For 12 point defects in crystals that contain tin I computed distance to the site's neighbours, change in volume per atom and maximum gap near the Fermi level at the PBE+D3(BJ) level in VASP. The table gives the values.

```
crystal      crystal structure                                                              defect  mean distance to neighbours (Å)  change in volume (%)  max. gap near the Fermi level (eV)
SnC                zinc blende                                           N-doped, cell of 32 atoms                           2.2121                   0.2                               0.430
Sn2Se3S                   P3m1                                           N-doped, cell of 24 atoms                           2.2159                  -4.2                               0.283
SnPbO2                  P4/nmm                      25% N, +1.6% biaxial strain in the (001) plane                           2.3008                  -1.0                               0.228
Sn2SeS3                   P3m1  Ga-doped, +1% biaxial strain in the (0001) plane, cell of 24 atoms                           2.5239                  -4.1                               0.447
Hf2Sn3Se3S7               P3m1                                                             4.76% P                           2.5680                  -1.3                               0.283
ZrSnSe2S2                 P3m1                                          In-doped, cell of 24 atoms                           2.6843                  -0.4                               0.350
PtSnS4                    P3m1                                          Bi-doped, cell of 36 atoms                           2.7071                   0.5                               0.396
SnS2                    P6_3mc                                                            6.25% As                           2.7381                   0.5                               0.389
ZrSnSeS3                  P3m1                                          Cl-doped, cell of 24 atoms                           2.7633                   0.8                               0.653
ZrHfSnS6                  P3m1                                          La-doped, cell of 36 atoms                           2.7640                   1.2                               0.675
Sn3Se4S2                  P3m1                                          Cl-doped, cell of 36 atoms                           2.7817                  -0.3                               0.343
ZnSnTe2                    R3m                                          Hg-doped, cell of 28 atoms                           2.7939                   1.5                               0.226
```

As a rule, the change in volume per atom is larger where the distance to the site's neighbours is larger, though not in every case. An exception is Hf2Sn3Se3S7 with 4.76% P: its distance to the site's neighbours (2.5680 Å) is larger than that of N-doped SnC (2.2121 Å), yet its change in volume per atom (-1.3 %) is smaller than that of N-doped SnC (0.2 %). For the 9 crystals that contain sulfur, the distance to the site's neighbours averages 2.6385 Å. For all other crystals in the table it averages 2.4356 Å.